Calculations with r2SCAN in VASP 6.6.1 supply the substitution energy, change in volume per atom, distance to the site's neighbours and maximum gap near the Fermi level of 9 tellurium-doped crystals that contain sulfur, which the following table sets side by side.

```
crystal  crystal structure                      defect  substitution energy (eV)  change in volume (%)  mean distance to neighbours (Å)  max. gap near the Fermi level (eV)
ZnS            zinc blende  Te-doped, cell of 32 atoms                     1.283                 2.656                           2.5650                               2.466
MgCdS2                P3m1  Te-doped, cell of 36 atoms                     1.207                 2.121                           2.7427                               2.401
TiSn3S8               R-3m  Te-doped, cell of 24 atoms                     0.819                 2.996                           2.8790                               0.370
MgCd5S6               P3m1  Te-doped, cell of 36 atoms                     0.764                 1.856                           2.7791                               1.522
BaS2                  C2/c  Te-doped, cell of 24 atoms                     0.752                 2.504                           2.4474                               1.690
CdZnS2                P3m1  Te-doped, cell of 36 atoms                     0.706                 2.156                           2.6603                               1.846
Cd2SeS                P3m1  Te-doped, cell of 36 atoms                     0.569                 1.168                           2.7818                               0.863
Cd4Se3S               P3m1  Te-doped, cell of 32 atoms                     0.540                 1.294                           2.7819                               0.995
Ag3SBr                  R3  Te-doped, cell of 35 atoms                     0.131                 1.517                           2.7763                               0.886
```

Sort the crystals by maximum gap near the Fermi level, and their distances to the site's neighbours mostly run the other way. Compare Te-doped MgCdS2 with Te-doped BaS2. The maximum gap near the Fermi level is larger for Te-doped MgCdS2, 2.401 eV against 1.690 eV, and still the distance to the site's neighbours of Te-doped MgCdS2 is larger: 2.7427 Å against 2.4474 Å. No crystal here has a maximum gap near the Fermi level above that of Te-doped ZnS, 2.466 eV, and none falls below that of Te-doped TiSn3S8, 0.370 eV. Each defect is neutral, and its energy describes the exchange of atoms with the pure elements.